I calculated the density and formation energy of 6 crystals that contain hafnium with PET-MAD-S 1.6, using UPET 0.3.1, and collected the results in the table below.

```
crystal    structure  density (g/cm³)  formation energy (eV/atom)
HfTi3N4         R-3m             7.79                       −1.96
HfNbW2Mo2       Imm2            13.09                       −0.06
HfRuN2         P-6m2            11.95                       −0.37
HfNbC2         P-6m2            10.31                       −0.79
Zr4Hf2CN5       C2/m             9.17                       −1.85
HfTaCN           R3m            13.89                       −1.28
```

Most crystals with a higher formation energy also come out with a higher density. Compare HfRuN2 with HfTaCN. With −0.37 eV/atom against −1.28 eV/atom, HfRuN2 has a higher formation energy, yet its density of 11.95 g/cm³ is lower than the 13.89 g/cm³ of HfTaCN. I find the highest density for HfTaCN (13.89 g/cm³) and the lowest density for HfTi3N4 (7.79 g/cm³).